# Table of isotopically pure lattice thermal conductivity at 300 K, Grüneisen parameter, mean nearest-neighbour distance and basal-plane phonon-limited hole mobility at 300 K for crystals of space group P-4m2

The following table gathers 7 crystals of space group P-4m2, together with their isotopically pure lattice thermal conductivity at 300 K, Grüneisen parameter, mean nearest-neighbour distance and basal-plane phonon-limited hole mobility at 300 K as calculated at the PBEsol level in Quantum ESPRESSO 7.5. The mobility also draws on other calculations: HSE06 bands from VASP, and GGA electron–phonon couplings from Quantum ESPRESSO.

| crystal | lattice thermal conductivity at 300 K, single isotopes (W/(m K)) | Grüneisen parameter at 300 K | mean nearest-neighbour distance (Å) | basal-plane phonon-limited hole mobility at 300 K (cm²/(V s)) |
|---|---|---|---|---|
| ZnCdSe2 | 7 | 0.643 | 2.50 | 77.65 |
| Cd2SeS | 10 | 0.445 | 2.56 | 46.55 |
| AlInP2 | 35 | 0.534 | 2.42 | 184.75 |
| InBN2 | 38 | 1.319 | 1.77 | 87.06 |
| GaAlP2 | 48 | 0.580 | 2.36 | 137.19 |
| GaBP2 | 86 | 0.719 | 2.10 | 589.20 |
| AlBP2 | 91 | 0.601 | 2.11 | 406.40 |

Crystals with a higher isotopically pure lattice thermal conductivity at 300 K tend to have a higher basal-plane phonon-limited hole mobility at 300 K as well. Not every pair follows the trend. Compare Cd2SeS and ZnCdSe2: the isotopically pure lattice thermal conductivity at 300 K is 10 W/(m K) for Cd2SeS and 7 W/(m K) for ZnCdSe2, while the basal-plane phonon-limited hole mobility at 300 K is 46.55 cm²/(V s) and 77.65 cm²/(V s), so here the basal-plane phonon-limited hole mobility at 300 K is lower for the crystal whose isotopically pure lattice thermal conductivity at 300 K is higher. As for the basal-plane phonon-limited hole mobility at 300 K, the two ends of the range are marked by GaBP2 with 589.20 cm²/(V s) and by Cd2SeS with 46.55 cm²/(V s). If we split the table into the 4 crystals that contain phosphorus and the remaining ones, the mean basal-plane phonon-limited hole mobility at 300 K is 329.38 cm²/(V s) for the first group and 70.42 cm²/(V s) for the second.